Log entry: density of states near the Fermi level and defect formation energy of point defects in crystals that contain carbon

Calculated values, PBEsol in Quantum ESPRESSO 7.5: density of states near the Fermi level and defect formation energy for 14 point defects in crystals that contain carbon, one row per crystal.

| crystal | crystal structure | defect | DOS within 0.4 eV of the Fermi level (states/eV per atom) | defect formation energy (eV) |
|---|---|---|---|---|
| HfC | I4/mmm | Hf vacancy, +1% biaxial strain in the (001) plane, cell of 31 atoms | 0.249 | 9.5 |
| ScNbC2 | R-3m | Sc vacancy, +1% biaxial strain in the (0001) plane, cell of 27 atoms | 0.323 | 8.2 |
| TiTaC2 | R-3m | Ti vacancy, cell of 31 atoms | 0.261 | 7.7 |
| Ti3CN2 | Immm | Ti vacancy (site 1 of 2), cell of 29 atoms | 0.270 | 5.2 |
| Zr4CN3 | Pm-3m | Zr vacancy (next to 2 C and 4 N), cell of 31 atoms | 0.256 | 5.2 |
| Zr4Al2CO | P-3m1 | C vacancy, cell of 31 atoms | 0.553 | 3.0 |
| TiC | P6_3/mmc | C vacancy, cell of 31 atoms | 0.234 | 1.7 |
| Hf3C2N | Immm | H interstitial, cell of 31 atoms | 0.195 | 1.3 |
| W2C | P-31m | H interstitial, cell of 28 atoms | 0.537 | 0.3 |
| ZrHfC2 | P4/nmm | Zr-on-Hf antisite, cell of 32 atoms | 0.151 | 0.2 |
| Zr3HfCN3 | R3m | Zr-on-Hf antisite, cell of 32 atoms | 0.289 | 0.0 |
| Ga2CO | P3m1 | Li interstitial, cell of 37 atoms | 0.095 | -0.6 |
| TiCrC2 | R-3m | Ti-on-Cr antisite, cell of 28 atoms | 0.502 | -1.7 |
| Zr3CN2 | P-3m1 | N-on-C antisite, cell of 24 atoms | 0.289 | -2.0 |

The density of states near the Fermi level runs from 0.095 states/eV per atom for the Li interstitial in Ga2CO up to 0.553 states/eV per atom for the C vacancy in Zr4Al2CO. There is no clear trend linking the density of states near the Fermi level to the defect formation energy across these rows.

Defect energies are for neutral defects, with atoms exchanged with the pure elements.